# Crystals of space group Pmm2: mean nearest-neighbour distance and maximum zone-centre phonon frequency without LO shift

The table below lists the mean nearest-neighbour distance and maximum zone-centre phonon frequency without LO shift of 8 crystals of space group Pmm2, calculated with LDA in CP2K. The mean atomic mass requires no calculation beyond the formula itself.

```
crystal    mean nearest-neighbour distance (Å)  max. phonon at Γ, no LO shift (cm⁻¹)  mean atomic mass (u)
In4AsP3                                   2.54                                335.96                  78.4
ZrTiPb2O6                                 2.01                                741.12                  64.9
Al3BAs2P2                                 2.27                                611.72                  37.9
Cr2AsIBr2                                 2.49                                267.23                  77.6
Zn4Te3Se                                  2.52                                217.66                  90.4
AlInAsP                                   2.43                                406.65                  61.9
Ti2BrN2Cl                                 2.15                                676.58                  39.9
In2BrClO2                                 2.28                                628.68                  62.8
```

- Zn4Te3Se shows the lowest maximum zone-centre phonon frequency without LO shift (217.66 cm⁻¹), and ZrTiPb2O6 the highest (741.12 cm⁻¹).
- As a rule, though not without exceptions, a higher maximum zone-centre phonon frequency without LO shift goes together with a smaller mean nearest-neighbour distance in this table.
- This does not hold for In4AsP3 and Cr2AsIBr2. Although the maximum zone-centre phonon frequency without LO shift of In4AsP3 is higher (335.96 cm⁻¹ compared with 267.23 cm⁻¹), its mean nearest-neighbour distance is larger (2.54 Å compared with 2.49 Å).